Here we have 10 crystals of space group P3m1. Their formation energy, maximum zone-centre phonon frequency without LO shift, density and mean nearest-neighbour distance were computed with PET-OMat-S+D3(BJ), using UPET.

```
crystal     formation energy (eV/atom)  max. phonon at Γ, no LO shift (cm⁻¹)  density (g/cm³)  mean nearest-neighbour distance (Å)
SiGeN2                         -0.5904                                 888.4            4.123                                 1.83
AlGa2In3N6                     -0.3954                                 737.9            6.146                                 2.00
Ga3InS4                        -0.6706                                 342.7            4.164                                 2.40
CaZn2SeS2                      -1.0994                                 352.4            3.651                                 2.40
ZnHg2SeS2                      -0.3379                                 287.5            6.816                                 2.48
Zr4Se3S5                       -1.5462                                 339.7            4.630                                 2.60
GeSnSe3S                       -0.2941                                 326.4            5.471                                 2.61
In4TeSeS2                      -0.4652                                 258.6            5.224                                 2.65
ZnPbTe2                        -0.2446                                 185.1            6.157                                 2.82
Bi2TeSe                        -0.2516                                 159.2            8.232                                 3.02
```

The density and the formation energy move in the same direction for most of these crystals, with a higher density generally meaning a higher formation energy. Look at Zr4Se3S5 and SiGeN2 to see that the rule is not strict: Zr4Se3S5 has a higher density (4.630 g/cm³ against 4.123 g/cm³), but a lower formation energy (-1.5462 eV/atom against -0.5904 eV/atom). Looking at the formation energy, ZnPbTe2 sits at the top with -0.2446 eV/atom, while Zr4Se3S5 is at the bottom with -1.5462 eV/atom.